The table below lists the band gap and volume per atom of 8 crystals of three elements, calculated with PBE+D3(BJ) in VASP 6.6.1. Unlike the other columns, the mean atomic mass is simply worked out from the formula.

| crystal | structure | band gap (eV) | volume per atom (Å³) | mean atomic mass (u) |
|---|---|---|---|---|
| AlCuO2 | I-42d | 0.00 | 11.01 | 30.63 |
| InAlN2 | Amm2 | 0.15 | 13.78 | 42.45 |
| VPtS4 | P2/m | 0.00 | 17.35 | 62.38 |
| AsPSe3 | C2/m | 0.25 | 21.75 | 68.56 |
| NbTeSe | P6_3mc | 0.00 | 23.49 | 99.83 |
| BiSCl | Pnma | 1.80 | 25.28 | 92.16 |
| Sb8Te3Se9 | Pm | 0.51 | 27.65 | 103.38 |
| Cd3Br5Cl | Cm | 2.72 | 28.45 | 85.80 |

In most cases, the crystal with the larger band gap also has the larger volume per atom. Against the tendency, the volume per atom of InAlN2 is smaller than that of NbTeSe (13.78 Å³ against 23.49 Å³), even though InAlN2 has the larger band gap (0.15 eV against 0.00 eV).